Crystals that contain silver and their minimum direct gaps

Here are 6 crystals that contain silver. The columns show minimum direct gaps. These are calculated values. The method is PBEsol, and the program is FLEUR. The crystal structures were relaxed beforehand with LDA. The atomic mass column needs no calculation. The formula fixes it.

```
crystal           mean atomic mass (u)  minimum direct gap (eV)
LiAgS (Cmcm)                        49                     1.89
Cs2YAgF6 (Fm-3m)                    58                     3.44
LaAgO2 (R-3m)                       70                     2.64
AgCl (rock salt)                    72                     3.23
AgBr (rock salt)                    94                     2.76
AgI (rock salt)                    117                     2.67
```

In this set, the mean atomic mass does not follow the minimum direct gap in any clear way. Cs2YAgF6 has the largest minimum direct gap in the table, at 3.44 eV. LiAgS has the smallest, at 1.89 eV.